### Band gaps of crystals of four elements

Values of band gaps for 9 crystals of four elements follow. They were calculated with SCAN in VASP. The structures used here were relaxed with PBE in advance. The mean atomic mass column comes from the formula alone.

```
crystal      structure  band gap (eV)  mean atomic mass (u)
Si7GeSn3C3          Cm          0.000                 47.24
SrCaBrCl3          R3m          5.430                 52.33
ZrHf6TiN8        Fm-3m          0.000                 82.63
TiSnPb2O6         Pmm2          2.330                 67.70
BaCaHf2O6       P4/mmm          4.083                 63.04
La2TeSO2          Aem2          0.182                 78.25
Y2Sc4AlN7         Imm2          0.592                 34.48
TiNbCN             R3m          0.000                 41.70
Ti2Ni2As3F3         R3          0.000                 49.49
```

Averaged over the 3 crystals that contain nitrogen, the band gap is 0.197 eV. Over the others it is 2.004 eV. Across the table, mean atomic mass and band gap vary without a clear relation.